The table lists effective hole mass and maximum zone-centre phonon frequency without LO shift for 6 crystals of two elements, all calculated at the r2SCAN+D3(BJ) level with the unnamed plane-wave code.

\begin{tabular}{lrrr}
\hline
crystal & structure & hole mass (mₑ) & max. phonon at Γ, no LO shift (cm⁻¹) \\
\hline
H11C19 & P2\_1/c & 3.0 & 3210 \\
BeCl2 & Ibam & 2.9 & 696 \\
GeS2 & Ibam & 1.9 & 457 \\
WS2 & P6\_3/mmc & 0.6 & 444 \\
Sc2Se3 & C2/m & 0.7 & 306 \\
ZnSe & zinc blende & 0.3 & 210 \\
\hline
\end{tabular}

At 3210 cm⁻¹, the maximum zone-centre phonon frequency without LO shift of H11C19 is the highest in the set, while ZnSe sits at the bottom with 210 cm⁻¹. Sorting by effective hole mass puts the crystals roughly, but not strictly, in order of rising maximum zone-centre phonon frequency without LO shift. Not every pair fits. Sc2Se3 has 0.7 mₑ for the effective hole mass and WS2 has 0.6 mₑ, but the maximum zone-centre phonon frequency without LO shift of Sc2Se3 (306 cm⁻¹) is lower than that of WS2 (444 cm⁻¹).